Volume per atom, formation energy and Drude plasma energy of crystals of four elements

Below are the volume per atom, formation energy and Drude plasma energy of 9 crystals of four elements, all computed with PBEsol using VASP 6.6.1.

| crystal | structure | volume per atom (Å³) | formation energy (eV/atom) | Drude plasma energy (eV) |
|---|---|---|---|---|
| In2Au2SnSb | P-4m2 | 24.358 | −0.1528 | 6.0 |
| InCuAuBi | P3m1 | 21.390 | −0.0633 | 7.0 |
| SrCuPdGe2 | I-4m2 | 18.797 | −0.5572 | 5.5 |
| CoCuSnBi | P3m1 | 18.309 | 0.0323 | 4.8 |
| Cu2Au2SnSb | I4mm | 18.011 | −0.0841 | 6.4 |
| AlWCN | P3m1 | 11.751 | −0.2653 | 3.1 |
| TaWMoC3 | R3 | 10.588 | −0.2325 | 4.6 |
| Nb2MoCN2 | P-6m2 | 10.568 | −0.7984 | 3.0 |
| Ti2VCN2 | P3m1 | 9.161 | −1.4328 | 5.2 |

Where the volume per atom is larger, the Drude plasma energy is usually higher too. Not all crystals follow this. AlWCN has a larger volume per atom than Ti2VCN2 (11.751 Å³ against 9.161 Å³) but a lower Drude plasma energy (3.1 eV against 5.2 eV).

A further exception: with 18.797 Å³ against 18.011 Å³, SrCuPdGe2 has a larger volume per atom than Cu2Au2SnSb, yet a lower Drude plasma energy (5.5 eV against 6.4 eV). The Drude plasma energy ranges from 3.0 eV for Nb2MoCN2 to 7.0 eV for InCuAuBi.